Calculated lattice parameter c and maximum atomic spin moment of crystals of space group P-4m2 that contain nickel

For this exercise we take 8 crystals of space group P-4m2 that contain nickel and tabulate their lattice parameter c and maximum atomic spin moment. Every value was calculated with PBE, using Quantum ESPRESSO.

```
crystal      c (Å)  max. spin moment of an atom (μB)
HfCoNi      6.9100                             0.565
MnFe3CoNi3  7.3472                             2.790
MnCo4Ni3    7.0496                             2.981
TiFeNi3Pt3  7.5147                             3.232
MnFeNi3Pt3  7.5523                             3.634
Mn2Ni3Pd3   7.5682                             3.721
MnCoNi3Pd3  7.5296                             3.798
Mn2Ni3Au3   7.7710                             3.856
```

- The maximum atomic spin moment is largest for Mn2Ni3Au3 (3.856 μB) and smallest for HfCoNi (0.565 μB).
- As a general tendency, where the maximum atomic spin moment is larger, the lattice parameter c is larger too.
- This does not hold for every pair. Although the maximum atomic spin moment of MnCo4Ni3 (2.981 μB) is larger than that of MnFe3CoNi3 (2.790 μB), the lattice parameter c of MnCo4Ni3 is smaller: 7.0496 Å against 7.3472 Å.
- Of the crystals listed, 4 contain cobalt. Their mean maximum atomic spin moment is 2.534 μB, against 3.611 μB for the others.

Whether all of these crystals can actually be made is not something these calculations reveal, and some have so far existed only on paper.